For 15 crystals of space group I4/mmm, the table gives the bulk modulus, elastic constant C13 and transverse speed of sound as calculated with PET-MAD-S 1.6 using UPET 0.3.1.

```
crystal   bulk modulus (GPa)  C13 (GPa)  transverse speed of sound (km/s)
Ti2NbN3                  267     115.53                             4.352
Ti2MoCN2                 273     111.98                             4.249
Ti2Ta3C5                 248      81.85                             3.901
Zr2Ta3C5                 236      72.13                             3.739
Hf2TaC3                  233      72.93                             3.518
Hf2Ta3C5                 242      72.10                             3.342
K2MgF4                    54      28.55                             3.263
Nb2Mo3                   151      90.64                             2.619
In3AsP2                   72      34.30                             2.580
Zr2Zn                     92      87.72                             2.192
Ba2HfSe4                  48      26.59                             2.084
SrLaBi                    34      23.53                             1.803
Na2Ga3                    32      11.35                             1.803
Pb5Te4S                   40       7.44                             1.611
CuAgSn                    78      68.99                             1.285
```

Crystals with a higher bulk modulus tend to have a higher elastic constant C13, though not in every case. One exception is Hf2Ta3C5. It has a higher bulk modulus than Zr2Zn, 242 GPa against 92 GPa, but a lower elastic constant C13, 72.10 GPa against 87.72 GPa. Ti2Ta3C5 and Nb2Mo3 form a further exception: Ti2Ta3C5 has the higher bulk modulus (248 GPa against 151 GPa), yet its elastic constant C13 is lower than that of Nb2Mo3 (81.85 GPa against 90.64 GPa).